What you see in the table are the minimum optical phonon frequency and formation energy of 8 crystals of space group Cmcm, calculated with PBEsol using the unnamed code.

| crystal | min. optical phonon at Γ (cm⁻¹) | formation energy (eV/atom) |
|---|---|---|
| ThFe2SiC | 103.9 | -0.58 |
| BaAsF | 79.3 | -2.37 |
| AlSb | 65.1 | 0.02 |
| CaSO4 | 59.9 | -2.31 |
| ZrCu2 | 59.0 | -0.05 |
| RbY2CuS4 | 45.6 | -1.73 |
| BaLuIO2 | 31.8 | -2.82 |
| SrPdS2O | -97.1 | -1.07 |

Knowing the formation energy of a crystal here doesn't let you guess its minimum optical phonon frequency. There is no clear pattern between them. Of all the crystals here, AlSb has the highest formation energy, at 0.02 eV/atom, and BaLuIO2 has the lowest, at -2.82 eV/atom. The 3 crystals that contain oxygen have a mean formation energy of -2.07 eV/atom. For the rest, the mean is -0.94 eV/atom.

When you read these phonon frequencies, treat any negative value as an imaginary frequency. That is the sign that this form of the structure isn't stable.